## Crystals that contain germanium: volume per atom and density

For 17 crystals that contain germanium I ran SevenNet-0 calculations in SevenNet 0.13.0. The table shows the resulting volume per atom and density. The mean atomic mass isn't a calculated result. It follows directly from the formula.

| crystal | structure | mean atomic mass (u) | volume per atom (Å³) | density (g/cm³) |
|---|---|---|---|---|
| Co3Pd3Si2Ge | P-6 | 69.4 | 12.96 | 8.897 |
| Pd2SiGe | P4mm | 78.4 | 15.48 | 8.411 |
| Co4Si3Ge | P2_1 | 49.1 | 11.24 | 7.251 |
| Mn2SiGe | P2_1 | 52.6 | 12.39 | 7.055 |
| Cu2GeSnO6 | R3 | 41.4 | 11.18 | 6.155 |
| SiGeSn2O8 | Immm | 38.8 | 10.69 | 6.036 |
| Ru2Ge3SnO9 | P4/mmm | 45.5 | 12.57 | 6.014 |
| Ti5Ge3 | P6_3/mcm | 57.2 | 16.27 | 5.834 |
| BaGeO3 | P6_3/mmc | 51.6 | 14.84 | 5.773 |
| SiGe2SnO8 | Pmmm | 35.0 | 10.07 | 5.773 |
| CdGeCO | R3m | 53.3 | 15.87 | 5.572 |
| CdAg2GeSe2S2 | Fmm2 | 77.9 | 25.56 | 5.059 |
| Si2GeN4 | Imma | 26.4 | 9.04 | 4.853 |
| ZrTi2GeO8 | Imm2 | 32.3 | 11.14 | 4.815 |
| SrAlGeH | P3m1 | 47.1 | 19.87 | 3.933 |
| Sr2Ca4GeSnO2 | Cmmm | 55.9 | 23.76 | 3.906 |
| Zr2GeO6 | C222 | 39.0 | 23.15 | 2.798 |

- CdAg2GeSe2S2 has the largest volume per atom in the table at 25.56 Å³, and Si2GeN4 has the smallest volume per atom at 9.04 Å³.
- The volume per atom and the mean atomic mass follow each other fairly well: a larger volume per atom mostly means a higher mean atomic mass, with some exceptions.
- One case that doesn't fit is Zr2GeO6 compared with Co3Pd3Si2Ge. The volume per atom of Zr2GeO6 is 23.15 Å³ and that of Co3Pd3Si2Ge is 12.96 Å³, but the mean atomic mass of Zr2GeO6 (39.0 u) is lower than the 69.4 u of Co3Pd3Si2Ge.